Crystals of space group Fd-3m: calculated minimum direct gap and formation energy

For 7 crystals of space group Fd-3m I calculated the minimum direct gap and formation energy with rSCAN, running the calculations in VASP 6.6.1. The results are in the table that follows.

| crystal | minimum direct gap (eV) | formation energy (eV/atom) |
|---|---|---|
| SnSe2 | 0.78 | -0.41 |
| Sn3N4 | 0.96 | -0.01 |
| Zr3N4 | 1.13 | -1.82 |
| Hf3N4 | 1.48 | -1.98 |
| SnS2 | 1.61 | -0.49 |
| Sc2Si2O7 | 4.37 | -3.43 |
| Al2Si2O7 | 5.18 | -2.90 |

A larger minimum direct gap usually goes with a lower formation energy here. Compare Sn3N4 with SnSe2. Although Sn3N4 has the larger minimum direct gap, 0.96 eV against 0.78 eV, its formation energy of -0.01 eV/atom is higher than that of SnSe2, -0.41 eV/atom.